Calculated maximum atomic spin moment, distance to the site's neighbours and density of states near the Fermi level of point defects in crystals that contain manganese

Below are 10 point defects in crystals that contain manganese with their maximum atomic spin moment, distance to the site's neighbours and density of states near the Fermi level. All values are calculated, with PBEsol in VASP.

```
crystal     crystal structure                      defect  max. spin moment of an atom (μB)  mean distance to neighbours (Å)  DOS within 0.4 eV of the Fermi level (states/eV per atom)
MnNi6Pd                P4/mmm                    16.7% Zn                               3.1                           2.5131                                                      1.277
MnFe2Ni9                 Cmmm                    11.1% Ag                               3.4                           2.5753                                                      0.814
MnFePt6                P4/mmm                    16.7% Ag                               3.8                           2.7679                                                      0.833
MnPt3              Cu3Au type  Al-doped, cell of 32 atoms                               3.7                           2.7363                                                      0.768
Mg3MnNi2                Fd-3m  Cr-doped, cell of 24 atoms                               2.9                           2.4113                                                      0.595
MnGaNi               P6_3/mmc  Cr-doped, cell of 36 atoms                               3.0                           2.6475                                                      0.691
MnNi2Sn               Heusler                      25% In                               3.5                           2.5992                                                      0.657
MnFeCo3Ni3               P4mm                    16.7% Ir                               2.7                           2.5131                                                      1.152
MnSi                    P2_13                      25% Zn                               1.4                           2.6022                                                      0.792
MnAlIn                   Fmmm                    12.5% Ge                               1.7                           2.8081                                                      0.629
```

In these data the maximum atomic spin moment shows no clear dependence on the density of states near the Fermi level. Of the crystals listed, MnNi6Pd with 16.7% Zn has the highest density of states near the Fermi level (1.277 states/eV per atom) and Cr-doped Mg3MnNi2 the lowest density of states near the Fermi level (0.595 states/eV per atom).